**Crystals of space group P3m1: minimum direct gaps**

For 13 crystals of space group P3m1, the minimum direct gaps given here were calculated with HSE06@PBE, using GPAW. Relaxation of the crystal structures had been carried out beforehand with LDA. The mean atomic mass in the table is not a result of the calculations but follows directly from the chemical formula.

```
crystal      mean atomic mass (u)  minimum direct gap (eV)
CaZrO3                      35.86                     5.61
MgZn5S6                     45.30                     3.64
Mg4Te3Se                    69.87                     2.89
MgZnSe2                     61.91                     2.77
Al2InN3                     35.13                     2.43
ZnCd3S4                     66.36                     2.36
MgCdSe2                     73.66                     2.34
Mg8Te2Se3S3                 48.92                     2.28
MgPbSe2                     97.36                     2.00
ZnCdSe2                     83.93                     1.75
Zn8Te2Se3S3                 69.46                     1.28
MgHgSe2                     95.71                     1.17
AlGaSbAs                    73.35                     0.98
```

In general, a higher mean atomic mass goes together with a smaller minimum direct gap in this set, although the relation is not strict. Mg4Te3Se and Mg8Te2Se3S3 illustrate that the relation is not strict: Mg4Te3Se has the higher mean atomic mass of the two (69.87 u against 48.92 u), yet the larger minimum direct gap (2.89 eV against 2.28 eV).

The same departure is seen for MgPbSe2 relative to AlGaSbAs: with 97.36 u against 73.35 u, MgPbSe2 has the higher mean atomic mass, and yet its minimum direct gap (2.00 eV) is larger than that of AlGaSbAs (0.98 eV). Going down the group in the series MgZnSe2 2.77 eV, MgCdSe2 2.34 eV, MgHgSe2 1.17 eV, the minimum direct gap falls at each step.